**Electron affinity and surface energy for a set of films that contain lead**

Given: the electron affinity and surface energy of 13 films that contain lead, as calculated with PBE in VASP 6.6.1.

\begin{tabular}{lrrrr}
\hline
crystal & crystal structure & film & electron affinity (eV) & surface energy (J/m²) \\
\hline
Cs2PbCl6(111) & Fm-3m & 18.8 Å & 5.46 & 0.051 \\
Pb6Te2SeS3(100) & C2/m & 6.6 Å & 4.36 & 0.422 \\
SnPbTe3(11-20) & R3m & 8.7 Å & 4.17 & 0.149 \\
GePb3C2(11-20) & P3m1 & 8.0 Å & 4.11 & 0.467 \\
Pb3Te2S(10-10) & P-3m1 & 7.8 Å & 4.07 & 0.303 \\
SnPb4Te4Se(11-20) & R3m & 6.9 Å & 3.99 & 0.344 \\
Pb3Te2Se(10-10) & P-3m1 & 3.9 Å & 3.98 & 0.419 \\
CdPbTe2(11-20) & R-3m & 4.5 Å & 3.88 & 0.105 \\
Pb3TeSe2(100) & Immm & 6.4 Å & 3.27 & 0.101 \\
YPbPSe(110) & P4/mmm & 11.8 Å & 3.27 & 0.335 \\
Pb5Se4S(010) & Immm & 6.2 Å & 3.16 & 0.114 \\
Si3Pb2C5(100) & C2 & 15.0 Å & 3.09 & 1.301 \\
PbS(110) & rock salt & 4.2 Å & 3.04 & 0.172 \\
\hline
\end{tabular}

Here the electron affinity does not follow the surface energy in any clear pattern. Of these, Si3Pb2C5(100) has the highest surface energy (1.301 J/m²) and Cs2PbCl6(111) the lowest surface energy (0.051 J/m²).